The table lists the maximum zone-centre phonon frequency without LO shift, lattice thermal conductivity at 300 K and minimum optical phonon frequency of 18 crystals that contain germanium, calculated with PET-OMAD-S in UPET.

| crystal | max. phonon at Γ, no LO shift (cm⁻¹) | lattice thermal conductivity at 300 K (W/(m K)) | min. optical phonon at Γ (cm⁻¹) |
|---|---|---|---|
| Si7GeC8 (F-43m) | 821 | 204.28 | 200 |
| MgAl2GeN4 (I-4) | 704 | 80.01 | 258 |
| MgGa2GeN4 (I-4) | 682 | 71.36 | 195 |
| Si7Ge (Amm2) | 497 | 49.34 | 81 |
| SiGe2 (I4_1/amd) | 392 | 46.96 | 81 |
| Si7Ge (Pmm2) | 498 | 44.96 | 100 |
| ZrGeC2 (P3m1) | 670 | 39.27 | 106 |
| Si7Ge5 (P3m1) | 479 | 38.70 | 45 |
| Si9Ge (I-4) | 499 | 37.84 | 140 |
| Si4GeSn (I-4m2) | 458 | 27.08 | 71 |
| GeO2 (Pbcn) | 778 | 25.91 | 189 |
| Si5GeSn2 (Cmm2) | 451 | 24.04 | 55 |
| GeO2 (I-42d) | 890 | 13.93 | 153 |
| Ge11Sn3 (R3m) | 271 | 11.11 | 27 |
| GeO2 (P3_121) | 898 | 6.88 | 114 |
| Ge11Pb3 (R3m) | 262 | 3.46 | 19 |
| ZnAg2GeTe4 (I-4) | 211 | 1.46 | 29 |
| CdAg2GeSe4 (I-42m) | 259 | 0.69 | 28 |

At the top of the range of lattice thermal conductivity at 300 K is Si7GeC8 with 204.28 W/(m K). At the bottom is CdAg2GeSe4 with 0.69 W/(m K). A higher minimum optical phonon frequency mostly goes with a higher lattice thermal conductivity at 300 K in this table. GeO2 (P3_121) goes against this tendency. Its minimum optical phonon frequency is higher than that of Si7Ge5 (114 cm⁻¹ against 45 cm⁻¹), yet its lattice thermal conductivity at 300 K, 6.88 W/(m K), is lower than the 38.70 W/(m K) of Si7Ge5. A second exception involves GeO2 (Pbcn) and Si7Ge (Amm2). GeO2 (Pbcn) has the higher minimum optical phonon frequency (189 cm⁻¹ against 81 cm⁻¹), yet its lattice thermal conductivity at 300 K of 25.91 W/(m K) is lower than the 49.34 W/(m K) found for Si7Ge (Amm2).